Below are calculated values of the volume per atom and density for 10 crystals of space group Cmcm, obtained with PBEsol in VASP. The mean atomic mass needs no calculation, as it follows from the formula alone.

| crystal | volume per atom (Å³) | density (g/cm³) | mean atomic mass (u) |
|---|---|---|---|
| Pt3SiGe | 15.5 | 14.731 | 137 |
| NaHg | 24.6 | 7.541 | 112 |
| Sr2AuC | 24.3 | 6.563 | 96 |
| ZrTiGe | 17.9 | 6.558 | 71 |
| CsSrCl3 | 33.3 | 3.260 | 65 |
| CeAl2Ni | 17.9 | 5.847 | 63 |
| BiCN2F | 12.6 | 7.058 | 54 |
| TiSi2 | 13.9 | 4.139 | 35 |
| K2SiO3 | 14.0 | 3.051 | 26 |
| Li4TiO4 | 9.9 | 2.608 | 16 |

The largest volume per atom in the table belongs to CsSrCl3, at 33.3 Å³, while Li4TiO4 has the smallest, at 9.9 Å³. On the whole, crystals with a larger volume per atom also tend to have a higher mean atomic mass, although the trend is not without exceptions. A counterexample is CsSrCl3, whose volume per atom (33.3 Å³) is larger than that of Pt3SiGe (15.5 Å³) but whose mean atomic mass (65 u) is lower than the value for Pt3SiGe (137 u). For the 3 crystals that contain titanium, the mean volume per atom comes to 13.9 Å³, and for the rest it comes to 20.3 Å³.